### Calculated transverse speed of sound, volume per atom and elastic constant C12: crystals of space group P3m1

Here you find 14 crystals of space group P3m1. For each of them, the transverse speed of sound, volume per atom and elastic constant C12 were calculated with SevenNet-l3i5 in SevenNet, and the table shows the results. Calculations of this kind do not tell us whether all of these crystals can be made. Some of them exist only on paper.

| crystal | transverse speed of sound (km/s) | volume per atom (Å³) | C12 (GPa) |
|---|---|---|---|
| NbSi7C8 | 5.3 | 10.9 | 139.56 |
| NbCrSi3C5 | 4.1 | 11.3 | 114.72 |
| NbVCN | 3.8 | 10.2 | 255.61 |
| TiTa2V5C4 | 3.1 | 12.1 | 132.02 |
| Mg4SiSnO8 | 2.9 | 11.7 | 80.41 |
| Al3NiPt | 2.6 | 15.0 | 124.09 |
| In2CO | 2.4 | 16.8 | 87.27 |
| CaZn3O4 | 2.3 | 13.7 | 87.16 |
| TiTaN2 | 2.1 | 12.7 | 180.06 |
| Zn3TeSeS | 1.9 | 24.4 | 42.91 |
| Zn4Te3Se | 1.9 | 28.2 | 37.80 |
| Cd6TeS5 | 1.7 | 27.7 | 42.08 |
| CdHgTeS | 1.3 | 31.5 | 33.03 |
| ZnHgAsBr | 1.1 | 28.9 | 21.04 |

The highest elastic constant C12 in the table belongs to NbVCN and the lowest elastic constant C12 to ZnHgAsBr. On the whole, the volume per atom falls as the elastic constant C12 rises: where the elastic constant C12 is higher, the volume per atom is mostly smaller.

One exception is Al3NiPt, whose elastic constant C12 of 124.09 GPa is higher than the 80.41 GPa of Mg4SiSnO8, whilst its volume per atom, 15.0 Å³, is larger than 11.7 Å³. Averaged over the 3 crystals that contain niobium, the elastic constant C12 comes to 169.96 GPa. The other crystals average 78.90 GPa.